Density and volume per atom for a set of elemental crystals

Here we collect calculated density and volume per atom for 15 elemental crystals. The calculations used RPBE and were run in the unnamed code. The volumes here come from RPBE, which usually gives them slightly larger than measured. The densities are therefore slightly too low.

```
crystal  structure  density (g/cm³)  volume per atom (Å³)
H             Fmmm              0.1                 15.73
B          diamond              2.1                  8.47
Sr           Pm-3m              2.3                 62.45
Ga        P6_3/mmc              5.9                 19.70
Ge           Pm-3m              5.9                 20.49
La           Pm-3m              5.9                 38.82
V         P6_3/mmc              6.0                 14.21
Zr             fcc              6.4                 23.82
Sn             fcc              6.8                 28.90
Cu          P6/mmm              8.4                 12.63
Hf            Cmcm             12.1                 24.51
Ta        P6_3/mmc             15.7                 19.13
Pt           Pm-3m             17.5                 18.46
Au        P6_3/mmc             17.7                 18.52
Ir             fcc             21.8                 14.65
```

Knowing the density of a crystal in this table tells you little about its volume per atom. The density follows directly from two quantities, the mean atomic mass and the volume per atom. Dividing the first by the second, with u and Å³ as units, and multiplying by 1.6605 gives g/cm³.